Table of indium-doped crystals with substitution energy and maximum gap near the Fermi level

Below are substitution energy and maximum gap near the Fermi level for 10 indium-doped crystals. All numbers come from our own PBE calculations in CP2K.

\begin{tabular}{lrrrr}
\hline
crystal & crystal structure & defect & substitution energy (eV) & max. gap near the Fermi level (eV) \\
\hline
Sr2NCl & R-3m & In-doped, cell of 28 atoms & 2.016 & 0.75 \\
HgTe & P3\_121 & In-doped, cell of 24 atoms & 0.020 & 0.41 \\
Si7Ge3 & C2 & In-doped, cell of 30 atoms & 1.304 & 0.55 \\
AlGa3AsP3 & Amm2 & In-doped, cell of 32 atoms & 0.967 & 1.00 \\
HfGeO4 & Cmmm & In-doped, cell of 24 atoms & 1.548 & 2.02 \\
MgZnSe2 & P-4m2 & In-doped, cell of 32 atoms & 2.175 & 1.34 \\
Mg3ZnO4 & C2/m & In-doped, cell of 32 atoms & 2.173 & 2.49 \\
BaSnO3 & cubic perovskite & In-doped, cell of 40 atoms & 1.168 & 0.54 \\
HfSn3O8 & P2/m & In-doped, cell of 24 atoms & 1.684 & 1.44 \\
Si3Ge3N8 & P-6 & In-doped, cell of 28 atoms & 2.841 & 2.81 \\
\hline
\end{tabular}

The table shows the maximum gap near the Fermi level mostly following the substitution energy: higher substitution energy, larger maximum gap near the Fermi level. Compare In-doped Sr2NCl with In-doped HfGeO4: the substitution energy of In-doped Sr2NCl is higher (2.016 eV against 1.548 eV), and still its maximum gap near the Fermi level is smaller, at 0.75 eV against 2.02 eV. One more counterexample comes from In-doped Si7Ge3 and In-doped AlGa3AsP3. For substitution energy, we get 1.304 eV for In-doped Si7Ge3 and 0.967 eV for In-doped AlGa3AsP3. For maximum gap near the Fermi level, we get 0.55 eV for In-doped Si7Ge3 and 1.00 eV for In-doped AlGa3AsP3. So In-doped Si7Ge3 has the higher substitution energy but the smaller maximum gap near the Fermi level. Among these crystals, In-doped Si3Ge3N8 shows the largest maximum gap near the Fermi level (2.81 eV), while In-doped HgTe shows the smallest (0.41 eV). We treat the defects as neutral and take their energies for atoms exchanged with the pure elements.